### Calculated distance to the site's neighbours and maximum gap near the Fermi level for point defects in crystals that contain tellurium

Calculations with r2SCAN+D3(BJ) in VASP supplied the distance to the site's neighbours and maximum gap near the Fermi level shown for the 12 point defects in crystals that contain tellurium in this table.

```json
[
  {"crystal": "In2TeSe", "crystal structure": "R3m", "defect": "Bi-doped, cell of 28 atoms", "mean distance to neighbours (Å)": 2.876, "max. gap near the Fermi level (eV)": 0.25},
  {"crystal": "BiSbTeSe2", "crystal structure": "Cm", "defect": "P-doped, cell of 30 atoms", "mean distance to neighbours (Å)": 2.689, "max. gap near the Fermi level (eV)": 0.54},
  {"crystal": "BiSbTe3", "crystal structure": "R3m", "defect": "25% Pb", "mean distance to neighbours (Å)": 3.188, "max. gap near the Fermi level (eV)": 0.41},
  {"crystal": "Ga4TeSe3", "crystal structure": "P6_3mc", "defect": "4.17% Ge", "mean distance to neighbours (Å)": 2.550, "max. gap near the Fermi level (eV)": 0.59},
  {"crystal": "Sb2TeSe2", "crystal structure": "R-3m", "defect": "Ge-doped, cell of 35 atoms", "mean distance to neighbours (Å)": 2.878, "max. gap near the Fermi level (eV)": 0.45},
  {"crystal": "GaInTe2", "crystal structure": "P3m1", "defect": "5.56% Br", "mean distance to neighbours (Å)": 2.856, "max. gap near the Fermi level (eV)": 0.49},
  {"crystal": "BiSb3Te6", "crystal structure": "R3m", "defect": "Cl-doped, cell of 30 atoms", "mean distance to neighbours (Å)": 3.044, "max. gap near the Fermi level (eV)": 0.31},
  {"crystal": "As2Te3", "crystal structure": "R-3m", "defect": "In-doped, cell of 35 atoms", "mean distance to neighbours (Å)": 2.827, "max. gap near the Fermi level (eV)": 0.21},
  {"crystal": "BiSbTe2Se", "crystal structure": "Cm", "defect": "Ge-doped, cell of 30 atoms", "mean distance to neighbours (Å)": 2.989, "max. gap near the Fermi level (eV)": 0.71},
  {"crystal": "Sb2Te3", "crystal structure": "R-3m", "defect": "Mg-doped, cell of 35 atoms", "mean distance to neighbours (Å)": 2.979, "max. gap near the Fermi level (eV)": 0.56},
  {"crystal": "Ga4Te3Se", "crystal structure": "P3m1", "defect": "25% Cd", "mean distance to neighbours (Å)": 2.752, "max. gap near the Fermi level (eV)": 0.23},
  {"crystal": "In6Te3Se2S", "crystal structure": "P3m1", "defect": "5.56% Cd", "mean distance to neighbours (Å)": 2.785, "max. gap near the Fermi level (eV)": 0.30}
]
```

No crystal here exceeds Ge-doped BiSbTe2Se in maximum gap near the Fermi level, and none falls below In-doped As2Te3, whose value of 0.21 eV compares with 0.71 eV for Ge-doped BiSbTe2Se. Whatever the distance to the site's neighbours, the maximum gap near the Fermi level varies without any evident dependence on it in this set. The crystals Bi-doped In2TeSe and GaInTe2 with 5.56% Br have nearly the same distance to the site's neighbours, 2.876 Å and 2.856 Å, but their maximum gap near the Fermi level differs clearly, at 0.25 eV and 0.49 eV.